I calculated the estimated Vickers hardness, mean nearest-neighbour distance and Debye temperature of 6 crystals of space group Cmc2_1 with PET-OMAD-S, using UPET, and collected the results in the table below.

```
crystal,estimated Vickers hardness (GPa),mean nearest-neighbour distance (Å),elastic Debye temperature (K)
AlB2N3,30.37,1.6261,1295
Si2SnC3,20.35,1.9346,755
Al3P2N,8.02,2.0668,585
Si2Ge3Sn,5.56,2.4346,326
AlGa2As3,5.45,2.4512,322
In3AsP2,4.22,2.5603,263
```

If I rank the crystals by estimated Vickers hardness and then by mean nearest-neighbour distance, the second ranking is the first one turned around.